Table of density, volume per atom and formation energy for crystals that contain silicon

Listed here are 15 crystals that contain silicon with their density, volume per atom and formation energy. The values come from calculations with PBE, run in the unnamed plane-wave code. Being fixed by the formula, the mean atomic mass is listed for reference and was not calculated. Slightly too large volumes, and hence slightly too low densities, are usual for PBE.

| crystal | structure | mean atomic mass (u) | density (g/cm³) | volume per atom (Å³) | formation energy (eV/atom) |
|---|---|---|---|---|---|
| SiO2 | I-42d | 20.0 | 2.14 | 15.6 | −2.7862 |
| Mg2ZnSi3N6 | Cm | 23.5 | 3.57 | 10.9 | −0.6867 |
| Na4SiGeSO5 | Cm | 25.4 | 2.66 | 15.8 | −1.8044 |
| BaLi2Si4 | Ima2 | 37.6 | 2.69 | 23.3 | −0.2163 |
| Sr3CaSi8 | R32 | 44.0 | 3.16 | 23.1 | −0.3553 |
| Si6GeSn | P-42m | 45.0 | 3.32 | 22.5 | 0.0834 |
| Nb3Co2Ni2Si5 | Pmm2 | 54.5 | 6.14 | 14.7 | −0.3817 |
| Co5Pd3Si2Ge2 | Pmm2 | 67.9 | 8.93 | 12.6 | −0.2575 |
| Ti4PdPt3Si8 | Pm | 69.2 | 7.27 | 15.8 | −0.4894 |
| HfTiSi2 | Pmc2_1 | 70.6 | 7.27 | 16.1 | −0.7679 |
| Zr2Ni2PtRuSi4 | C222 | 70.8 | 7.91 | 14.9 | −0.8253 |
| HfCoSi2 | Pmmm | 73.4 | 8.64 | 14.1 | −0.3545 |
| ZrTi3W4Si8 | Pm | 74.7 | 8.30 | 14.9 | −0.3707 |
| LuNbSi2 | Pmc2_1 | 81.0 | 7.77 | 17.3 | −0.6515 |
| PdPt5Si3 | C2 | 129.6 | 13.65 | 15.8 | −0.7093 |

A higher density goes, on the whole, with a higher mean atomic mass. Co5Pd3Si2Ge2 runs against this tendency: its density of 8.93 g/cm³ is higher than that of LuNbSi2 (7.77 g/cm³), yet its mean atomic mass, 67.9 u, is lower than the 81.0 u of LuNbSi2. The lower density of LuNbSi2 compared with Co5Pd3Si2Ge2, despite its heavier atoms, comes from the volume per atom, which is 17.3 Å³ for LuNbSi2 and 12.6 Å³ for Co5Pd3Si2Ge2. Since density is the mean atomic mass divided by this volume, the volume difference decides the result.